The table lists minimum direct gap, effective hole mass and effective electron mass for 11 crystals that contain oxygen, calculated with MS2 in VASP. Geometries come from a prior relaxation with r2SCAN. The calculations leave open whether every crystal here can be made. Some exist only on paper.

| crystal | structure | minimum direct gap (eV) | hole mass (mₑ) | electron mass (mₑ) |
|---|---|---|---|---|
| ZrTiO4 | P2_12_12 | 3.12 | 1.612 | 4.3 |
| La2YAlO6 | R-3 | 4.68 | 1.473 | 2.2 |
| WSnO5 | C2 | 2.63 | 3.091 | 1.3 |
| Lu2Si2O7 | Fd-3m | 5.60 | 1.330 | 1.2 |
| ScSbO3 | R-3 | 3.09 | 2.067 | 0.7 |
| YTaO4 | P2_1/c | 2.90 | 3.329 | 0.6 |
| LaLu2YO6 | P4/mmm | 1.31 | 0.872 | 0.6 |
| SrCaZr2O6 | Cmmm | 3.70 | 1.272 | 0.5 |
| LaTiNO2 | Pmma | 1.05 | 0.491 | 0.5 |
| Y2Hf2O7 | C2/m | 4.76 | 1.717 | 0.5 |
| Y2Ge2O7 | C2/m | 4.39 | 2.589 | 0.4 |

The minimum direct gap ranges from 1.05 eV for LaTiNO2 to 5.60 eV for Lu2Si2O7. Effective hole mass and minimum direct gap show no clear relation in this table. The 3 crystals that contain lanthanum have a mean minimum direct gap of 2.35 eV, the others one of 3.77 eV.